# Crystals that contain zinc, calculated shear modulus, transverse speed of sound and entropy at 298 K

Below are 11 crystals that contain zinc with their shear modulus, transverse speed of sound and entropy at 298 K. All values were calculated with PBEsol using VASP.

| crystal | structure | shear modulus (GPa) | transverse speed of sound (km/s) | entropy at 298 K (J/(K·mol of atoms)) |
|---|---|---|---|---|
| TiZnIr2 | P4/mmm | 91.53 | 2.5 | 32 |
| Sc2ZnCd | Heusler | 39.91 | 2.7 | 38 |
| Zn4SO3 | P-43m | 37.67 | 2.7 | 25 |
| ZnCu2GeS4 | I-42m | 35.85 | 2.8 | 30 |
| Zn4S3O | P-43m | 34.88 | 2.8 | 28 |
| ZnBeTe2 | P-4m2 | 30.48 | 2.4 | 34 |
| Zn2CdS3 | P3m1 | 26.46 | 2.4 | 32 |
| MgZn3Se4 | P-43m | 23.85 | 2.2 | 36 |
| ZnIn2Se4 | I-4 | 18.92 | 1.9 | 40 |
| ZnCd2HgSe4 | P-4m2 | 17.33 | 1.7 | 43 |
| ZnIn2Te4 | I-4 | 16.57 | 1.7 | 46 |

- The mean transverse speed of sound is 1.9 km/s among the 3 crystals that contain selenium and 2.5 km/s among the rest.
- On the whole, as transverse speed of sound rises, entropy at 298 K falls, with some departures.
- An exception: Sc2ZnCd, with transverse speed of sound 2.7 km/s, has an entropy at 298 K of 38 J/(K·mol of atoms), while Zn2CdS3, with transverse speed of sound 2.4 km/s, has 32 J/(K·mol of atoms). So Sc2ZnCd has the higher transverse speed of sound, but its entropy at 298 K is higher.